# Tabulated effective electron mass and formation energy for crystals of space group I4/mmm that contain oxygen

In the table that follows, 16 crystals of space group I4/mmm that contain oxygen are listed together with their effective electron mass and formation energy, as calculated with PBE in Quantum ESPRESSO.

```
crystal        electron mass (mₑ)  formation energy (eV/atom)
Bi2SeO2                       0.2                     -0.9543
Na2HgO2                       0.5                     -1.0676
Zn2SiO4                       0.3                     -1.5448
SiPb2O4                       0.3                     -1.6202
Ta2PbAs2O9                    0.5                     -1.8258
Ba4Zr2Hf2S11O                 0.3                     -1.9550
Zr2Pb3O7                      0.4                     -2.1802
Mg5Zn2O7                      0.3                     -2.2882
Ca4ZnO5                       0.5                     -2.5716
Ta2O5                         0.4                     -2.7261
Sc2SeO2                       2.9                     -2.8725
Sc2SO2                        4.6                     -2.8805
Ba2SrCaTi4O12                 0.6                     -3.0954
Ca3Zr2O7                      0.6                     -3.1002
Sr3Hf2O7                      0.5                     -3.2442
Zr3Hf2O10                     0.9                     -3.4042
```

The effective electron mass and the formation energy are broadly related in the opposite sense, a larger effective electron mass usually going with a lower formation energy. The tendency does not hold for Na2HgO2 and Mg5Zn2O7. Here Na2HgO2 has the larger effective electron mass (0.5 mₑ, against 0.3 mₑ for Mg5Zn2O7), but its formation energy, -1.0676 eV/atom, is higher than the -2.2882 eV/atom found for Mg5Zn2O7. When the 3 crystals that contain calcium are taken separately, their formation energies average -2.9224 eV/atom. The other crystals average -2.1972 eV/atom. At one end of the range lies Bi2SeO2, with a formation energy of -0.9543 eV/atom, and at the other end lies Zr3Hf2O10, with a formation energy of -3.4042 eV/atom.

Not all of the crystals considered here are necessarily accessible in practice. Calculations of this kind do not decide that question, and some of the crystals exist only on paper.